# Calculated shear modulus and minimum optical phonon frequency of crystals that contain tantalum

The shear modulus and minimum optical phonon frequency of 8 crystals that contain tantalum are given in the table below. None of these values is measured: each was calculated with PET-OMAD-S in UPET 0.3.1.

| crystal | structure | shear modulus (GPa) | min. optical phonon at Γ (cm⁻¹) |
|---|---|---|---|
| TaCo3 | Cu3Au type | 146.78 | 181.17 |
| Ta2Nb2VN5 | C2/m | 116.22 | -151.24 |
| TiTaC2 | P4/mmm | 171.05 | 227.89 |
| Ta5Mo | Cmmm | 43.55 | 77.45 |
| TaNbB2 | P4/mmm | 163.96 | 178.71 |
| TaWMo2 | Cmm2 | 87.82 | 97.70 |
| TiTa2Nb2C5 | Cm | 152.82 | 109.13 |
| TaNbC2 | Pmm2 | 118.91 | 113.95 |

On the whole, crystals with a higher minimum optical phonon frequency also have a higher shear modulus, although the pattern is not perfect. TaCo3 and TaNbB2 are a case where the tendency fails, since TaCo3 has the higher minimum optical phonon frequency (181.17 cm⁻¹ compared with 178.71 cm⁻¹) but a shear modulus that is lower (146.78 GPa compared with 163.96 GPa). Of the crystals in the table, TiTaC2 has the highest minimum optical phonon frequency (227.89 cm⁻¹) and Ta2Nb2VN5 has the lowest minimum optical phonon frequency (-151.24 cm⁻¹). Any negative entry among the phonon frequencies listed here represents an imaginary frequency, and this shows that the structure is unstable in its present form.